# Defect formation energy, gap between filled and empty levels and maximum atomic spin moment computed for point defects in crystals that contain manganese

The table below lists the defect formation energy, gap between filled and empty levels and maximum atomic spin moment of 13 point defects in crystals that contain manganese, calculated with PBE in the unnamed plane-wave code.

| crystal | crystal structure | defect | defect formation energy (eV) | gap between filled and empty levels (eV) | max. spin moment of an atom (μB) |
|---|---|---|---|---|---|
| V2Mn2O7 | C2/m | O vacancy (2-fold site), cell of 32 atoms | 3.936 | 0.000 | 3.769 |
| NaMnO2 | P2/c | Mn vacancy, cell of 31 atoms | 3.748 | 0.000 | 3.009 |
| MnCO3 | R-3c | C vacancy, cell of 39 atoms | 3.322 | 0.000 | 4.196 |
| Na4Li2MnCl8 | I4/mmm | Na vacancy, cell of 29 atoms | 3.165 | 0.000 | 3.919 |
| MnNiO3 | R-3 | Mn vacancy, cell of 39 atoms | 5.915 | 0.000 | 2.246 |
| Li4Nb3Mn3Te2O16 | Cm | Li vacancy (site 1 of 4), cell of 27 atoms | 2.034 | 0.246 | 3.938 |
| Ba2MnO3 | C2/c | Ba vacancy (site 1 of 2), cell of 23 atoms | 2.390 | 0.347 | 3.498 |
| K2MnPI | Ima2 | P-on-Mn antisite, cell of 30 atoms | -0.260 | 0.439 | 3.967 |
| SrMn2O4 | I4_1/a | Sr vacancy, cell of 27 atoms | 7.012 | 0.523 | 2.923 |
| Mn2NiO3 | P-3m1 | Mn-on-Ni antisite, cell of 48 atoms | -1.188 | 0.537 | 4.009 |
| MnS | R-3m | H interstitial, cell of 29 atoms | 1.603 | 0.545 | 4.075 |
| Rb2MnS2 | Ibam | H interstitial, cell of 31 atoms | 0.774 | 0.855 | 4.072 |
| Cs2MnTe2 | Ibam | H interstitial, cell of 31 atoms | 0.781 | 1.385 | 4.106 |

- The defect formation energy and the gap between filled and empty levels tend to run in opposite directions: where the defect formation energy is higher, the gap between filled and empty levels is usually smaller.
- An exception: the Sr vacancy in SrMn2O4 has a higher defect formation energy than the Na vacancy in Na4Li2MnCl8 (7.012 eV and 3.165 eV), but the gap between filled and empty levels of the Sr vacancy in SrMn2O4, 0.523 eV, is larger than that of the Na vacancy in Na4Li2MnCl8, 0.000 eV.
- For the 8 entries that contain oxygen, the gap between filled and empty levels averages 0.207 eV. For all other entries it averages 0.645 eV.